## A table of crystals of space group R3m with elastic constant C11 and shear modulus

Here are 14 crystals of space group R3m. We calculated their elastic constant C11 and shear modulus with PET-OMat-S, using UPET.

```
crystal      C11 (GPa)  shear modulus (GPa)
Si2Ge3Sn5           76                   25
Al3Ga4Sb7           90                   29
Ge3C               131                   47
Li2IBr              25                    5
Al2In2SbAs3         87                   26
Al2TeC             145                   34
Al2AsP             138                   43
Fe3SiSn            223                   58
In5Sb4P             68                   18
Zn5Te2S3            88                   26
CuGeTeS             86                   18
Ta3AlNi8           336                   85
Zn7Se3S4           106                   31
CrCdS2              76                    8
```

Now compare the shear modulus with the elastic constant C11. A higher shear modulus mostly comes with a higher elastic constant C11. But look at Ge3C and Al2TeC. Ge3C has the higher shear modulus, 47 GPa against 34 GPa. Yet its elastic constant C11 is lower: 131 GPa against 145 GPa. Which crystal has the highest shear modulus? That's Ta3AlNi8, at 85 GPa. The lowest belongs to Li2IBr, at 5 GPa.